I calculated the minimum direct gap, density and mean nearest-neighbour distance of 9 crystals of three elements with PBEsol, using VASP, and the table lists the results. The column of mean atomic mass needs no calculation, since the formula fixes it.

| crystal | structure | minimum direct gap (eV) | density (g/cm³) | mean atomic mass (u) | mean nearest-neighbour distance (Å) |
|---|---|---|---|---|---|
| KLaTe2 | R-3m | 2.031 | 4.77 | 108.30 | 3.28 |
| Ba2CdS3 | Pnma | 2.119 | 4.93 | 80.54 | 2.73 |
| Mg5Te4Se | R3m | 1.925 | 3.71 | 71.09 | 2.72 |
| Ga5As3N2 | C2 | 0.285 | 5.78 | 60.14 | 2.12 |
| Sc3In5N8 | P-42m | 1.181 | 5.68 | 51.31 | 2.11 |
| K3SbS3 | R3c | 2.637 | 2.73 | 47.89 | 2.73 |
| Si2Sb2O7 | Fd-3m | 2.508 | 5.94 | 37.43 | 1.91 |
| Li6SbAs | R-3m | 1.539 | 3.17 | 29.79 | 2.66 |
| Na3CuO3 | P4_2/mnm | 1.181 | 3.22 | 25.79 | 2.01 |

Where one crystal has a higher mean atomic mass than another, its mean nearest-neighbour distance is usually larger too. Ga5As3N2 has a higher mean atomic mass than K3SbS3 (60.14 u against 47.89 u), yet its mean nearest-neighbour distance is smaller: 2.12 Å against 2.73 Å. Likewise, Sc3In5N8 runs against the tendency when set beside Li6SbAs: its mean atomic mass is higher (51.31 u against 29.79 u), while its mean nearest-neighbour distance is smaller (2.11 Å against 2.66 Å). Of the crystals listed, KLaTe2 has the largest mean nearest-neighbour distance, 3.28 Å, and Si2Sb2O7 the smallest, 1.91 Å.